# Results for single layers that contain sulfur: effective electron mass and band gap

We calculated effective electron mass and band gap for 6 single layers that contain sulfur with PBEsol in SIESTA, and the results are collected in the table below.

| crystal | electron mass (mₑ) | band gap (eV) |
|---|---|---|
| Ta2BiPS4O4 | 0.71 | 2.29 |
| Ta2BiAsS4O4 | 0.56 | 2.23 |
| Ta2BiSbS4O4 | 0.55 | 2.16 |
| Al2GaIn3S6 | 0.45 | 2.08 |
| Mo4TeSeS6 | 0.61 | 1.66 |
| Zr8TeSe3S12 | 0.41 | 0.44 |

For effective electron mass, the range runs from 0.41 mₑ for Zr8TeSe3S12 up to 0.71 mₑ for Ta2BiPS4O4. In most cases a larger effective electron mass goes along with a larger band gap. Compare Mo4TeSeS6 with Ta2BiSbS4O4: Mo4TeSeS6 has the larger effective electron mass, 0.61 mₑ against 0.55 mₑ, and still its band gap is smaller, 1.66 eV against 2.16 eV.